# Computed mean nearest-neighbour distance and density for crystals that contain antimony

For 13 crystals that contain antimony, the mean nearest-neighbour distance and density were calculated with PBEsol, using VASP. The results are given in the following table. Unlike the other columns, the mean atomic mass was derived from the formula of each crystal rather than calculated.

| crystal | mean nearest-neighbour distance (Å) | mean atomic mass (u) | density (g/cm³) |
|---|---|---|---|
| Al7Sb2P5 (R3m) | 2.41 | 42 | 3.061 |
| Ta3SbSe10 (P4mm) | 2.44 | 104 | 4.035 |
| Al4BSb3As2 (Cm) | 2.38 | 63 | 4.340 |
| Al2In2Sb3P (P3m1) | 2.60 | 85 | 4.783 |
| ScSbO3 (R3m) | 2.02 | 43 | 4.902 |
| Ga6InSb5P2 (R3m) | 2.54 | 86 | 5.312 |
| In3AgSbAsSe2 (Pm) | 2.64 | 101 | 5.709 |
| NbSbO4 (P2_1/c) | 1.94 | 46 | 5.724 |
| Sn2Sb2Se5 (Cm) | 2.78 | 97 | 5.894 |
| Ge2Sb2Te5 (P1) | 2.86 | 114 | 6.317 |
| Sb2Te3 (C2/c) | 2.90 | 125 | 6.649 |
| SbTe4 (P4/mcc) | 2.93 | 126 | 6.753 |
| Au4Pb2SbAsP2 (Cm) | 2.46 | 146 | 10.218 |

Among these crystals, NbSbO4 had the smallest mean nearest-neighbour distance (1.94 Å) and SbTe4 the largest (2.93 Å). A tendency was apparent for the mean atomic mass to be higher in crystals whose mean nearest-neighbour distance was larger. This did not hold for Sn2Sb2Se5 and Au4Pb2SbAsP2. The mean nearest-neighbour distance of Sn2Sb2Se5, 2.78 Å, exceeded that of Au4Pb2SbAsP2, 2.46 Å, but the mean atomic mass of Sn2Sb2Se5 was lower, at 97 u against 146 u. With values of mean nearest-neighbour distance of 2.44 Å and 2.46 Å, Ta3SbSe10 and Au4Pb2SbAsP2 were almost alike in this respect, yet their mean atomic mass was clearly different: 104 u for Ta3SbSe10 and 146 u for Au4Pb2SbAsP2.

The calculations gave no indication of whether every crystal considered could be synthesized. Some were known only as hypothetical structures.